### Crystals that contain scandium: computed formation energy and band gap

Using SIESTA at the RPBE level, we obtain the formation energy and band gap of 12 crystals that contain scandium, listed in the table.

| crystal | formation energy (eV/atom) | band gap (eV) |
|---|---|---|
| Sc2GeTe4 (Cccm) | −0.807 | 0.4 |
| ScSi (Cmcm) | −0.829 | 0.0 |
| Sc3In2N5 (C2/m) | −1.006 | 1.6 |
| LaSc2BiO6 (R32) | −2.805 | 1.8 |
| ScAlN2 (Pna2_1) | −1.537 | 3.1 |
| Lu2Mg9Sc (P-3m1) | −0.023 | 0.0 |
| ScAlN2 (I4_1/amd) | −1.478 | 1.0 |
| Sc2O3 (R-3c) | −3.441 | 4.1 |
| Sc3AlO6 (R3) | −3.227 | 4.3 |
| ScAlCu2O4 (P-3m1) | −2.038 | 1.7 |
| ScAlO3 (C2/m) | −3.108 | 4.1 |
| YScO3 (R3) | −3.398 | 4.3 |

The table shows a tendency for the formation energy to decrease as the band gap increases. A case that does not fit is the comparison of Sc3AlO6 (band gap 4.3 eV, formation energy −3.227 eV/atom) with Sc2O3 (band gap 4.1 eV, formation energy −3.441 eV/atom), where the larger band gap is accompanied by a higher formation energy. Averaging over the 6 crystals that contain oxygen, we obtain a band gap of 3.4 eV. The remaining crystals average 1.0 eV.